Crystals of the Cu3Au type that contain rhodium and their Young's modulus and linear thermal expansion coefficient at 300 K

For 7 crystals of the Cu3Au type that contain rhodium, the Young's modulus and linear thermal expansion coefficient at 300 K were calculated with PET-OMAD-S, using UPET 0.3.1, and the results are collected in the following table.

```
crystal  Young's modulus (GPa)  linear thermal expansion at 300 K (×10⁻⁶/K)
Pd3Rh                      192                                        10.83
ScRh3                      216                                         9.84
Pt3Rh                      231                                         8.20
CuRh3                      271                                         9.62
TiRh3                      331                                         8.46
NbRh3                      365                                         8.59
RhIr3                      588                                         6.80
```

The Young's modulus is highest for RhIr3, at 588 GPa, and lowest for Pd3Rh, at 192 GPa. The Young's modulus and the linear thermal expansion coefficient at 300 K tend to move in opposite directions: where the Young's modulus is higher, the linear thermal expansion coefficient at 300 K is usually smaller. An exception is NbRh3. Its Young's modulus of 365 GPa exceeds the 231 GPa of Pt3Rh, but its linear thermal expansion coefficient at 300 K, 8.59 ×10⁻⁶/K, is larger than that of Pt3Rh, 8.20 ×10⁻⁶/K.